Calculated electron affinity, ionisation energy and minimum direct gap of films with (001) faces

Here we turn to 9 films with (001) faces, whose electron affinity, ionisation energy and minimum direct gap were calculated with PBE. All calculations were made in GPAW, and the table below sets out the results.

```
crystal       crystal structure              film  electron affinity (eV)  ionisation energy (eV)  minimum direct gap (eV)
Mg2ZnO3(001)               Immm             4.5 Å                     3.5                   3.918                    0.420
Ba2PbO4(001)             I4/mmm            20.1 Å                     2.8                   3.992                    1.302
Si3Ge(001)                 P2/m  13.5 Å, H-capped                     3.7                   4.439                    0.693
PbTe(001)             rock salt            19.7 Å                     3.6                   4.672                    1.039
KSbS2(001)                 C2/c            11.9 Å                     3.3                   4.794                    1.472
TlI(001)              rock salt            14.2 Å                     2.6                   5.181                    2.557
Li2CO3(001)                C2/c            11.5 Å                     0.7                   5.861                    5.248
MgTiO3(001)                C2/m             5.9 Å                     3.2                   6.677                    3.552
HfO2(001)                  Pbca            15.3 Å                     3.5                   7.235                    3.712
```

As a broad tendency, the crystals with the higher ionisation energy are also those with the larger minimum direct gap, but the tendency admits exceptions. Exceptions exist, and Si3Ge(001) and Ba2PbO4(001) provide one. Although Si3Ge(001) has the higher ionisation energy of the two, 4.439 eV against 3.992 eV, its minimum direct gap of 0.693 eV is smaller than that of Ba2PbO4(001), 1.302 eV.

Of all the crystals in the table, Li2CO3(001) has the largest minimum direct gap, 5.248 eV, and Mg2ZnO3(001) the smallest, 0.420 eV. If we separate the 5 crystals that contain oxygen from the rest, the mean minimum direct gap is 2.847 eV in the first group and 1.440 eV in the second.